For 13 crystals of the Cu3Au type that contain platinum I calculated the volume per atom and density with LDA, running the calculations in VASP. The results are in the table that follows. Unlike the other columns, the mean atomic mass follows from the formula alone.

| crystal | mean atomic mass (u) | volume per atom (Å³) | density (g/cm³) |
|---|---|---|---|
| V3Pt | 87 | 13.2 | 10.91 |
| Cu3Pt | 96 | 12.0 | 13.37 |
| PtMo3 | 121 | 14.9 | 13.46 |
| PtTc3 | 122 | 13.9 | 14.48 |
| Cs3Pt | 148 | 36.1 | 6.83 |
| TiPt3 | 158 | 14.6 | 18.04 |
| GaPt3 | 164 | 14.5 | 18.79 |
| ZrPt3 | 169 | 15.7 | 17.88 |
| Pt3Tc | 171 | 14.5 | 19.55 |
| HgPt3 | 196 | 15.8 | 20.66 |
| Pt3Pb | 198 | 16.6 | 19.88 |
| Pt3Bi | 199 | 17.1 | 19.27 |
| Hg3Pt | 199 | 18.4 | 18.00 |

I find the largest volume per atom for Cs3Pt, 36.1 Å³, and the smallest for Cu3Pt, 12.0 Å³. On the whole, the mean atomic mass is higher where the volume per atom is larger, though not in every case. Cs3Pt and Pt3Tc go against this: with 36.1 Å³ against 14.5 Å³, Cs3Pt has the larger volume per atom, while its mean atomic mass (148 u) is lower than that of Pt3Tc (171 u).